Crystals that contain oxygen and their volume per atom and net spin moment per atom

For this table we took 14 crystals that contain oxygen and ran PBE+U calculations in VASP to get their volume per atom and net spin moment per atom. The mean atomic mass column came from the formulas, not from the calculations.

\begin{tabular}{lrrrr}
\hline
crystal & structure & volume per atom (Å³) & net moment per atom (μB) & mean atomic mass (u) \\
\hline
Ba2CoO3F & Cmme & 15.9 & 0.000 & 57.2 \\
Ba2Cr2O5 & Pbam & 14.7 & 0.000 & 51.0 \\
LiVBiO4 & Imma & 14.1 & 0.000 & 47.3 \\
CrBiS2O8 & Aem2 & 14.0 & 0.083 & 37.8 \\
Ba2NiReO6 & Fm-3m & 13.4 & 0.300 & 61.6 \\
Mn4CrGaO7 & P6\_3/mmc & 12.7 & 0.000 & 34.9 \\
Sr2V6O13 & Cm & 12.6 & 0.381 & 32.8 \\
Sr4HfMn3O12 & Cmmm & 12.3 & 0.175 & 44.3 \\
Na2SrV2O7 & I4/mmm & 12.1 & 0.000 & 29.0 \\
BaSr3Cr4O12 & P1 & 11.9 & 0.400 & 40.0 \\
SrMn3O6 & C2/m & 11.9 & 1.100 & 34.8 \\
Zn3Fe8CoO16 & P-4m2 & 11.1 & 1.321 & 34.2 \\
LiV4Cd3O12 & R-3 & 11.1 & 0.150 & 37.0 \\
MnBO3 & C2/c & 9.5 & 0.800 & 22.7 \\
\hline
\end{tabular}

As a tendency rather than a strict rule, the crystals with the larger net spin moments per atom had the smaller volumes per atom. Take Ba2NiReO6 and Na2SrV2O7. Ba2NiReO6 had a larger net spin moment per atom (0.300 μB vs. 0.000 μB) but a larger volume per atom (13.4 Å³ vs. 12.1 Å³), which went against the trend. The 4 crystals that contain barium had a mean volume per atom of 14.0 Å³, compared with 12.1 Å³ for the others.